**Selected crystals of three elements and their calculated net spin moments per atom**

The following table presents the net spin moments per atom of 7 crystals of three elements, as calculated with PBE using VASP 6.6.1. The atomic positions and cell shapes were taken from earlier relaxations carried out with LDA. The mean atomic mass follows from the formula of each compound and is included for reference, not as a calculated result.

\begin{tabular}{lrr}
\hline
crystal & net moment per atom (μB) & mean atomic mass (u) \\
\hline
Na3FeO4 (Pmn2\_1) & 0.38 & 23.6 \\
SrCoO2 (P3\_121) & 0.75 & 44.6 \\
Fe2SeO (I-4m2) & 1.45 & 51.7 \\
BaCoO2 (P3\_121) & 0.75 & 57.1 \\
V4Co7Ge6 (Im-3m) & 0.29 & 61.9 \\
MnFeGe2 (P6/mmm) & 0.73 & 64.0 \\
Ba2FeI6 (Fm-3m) & 0.44 & 121.3 \\
\hline
\end{tabular}

In the present set, the net spin moment per atom offers no clear indication of the mean atomic mass.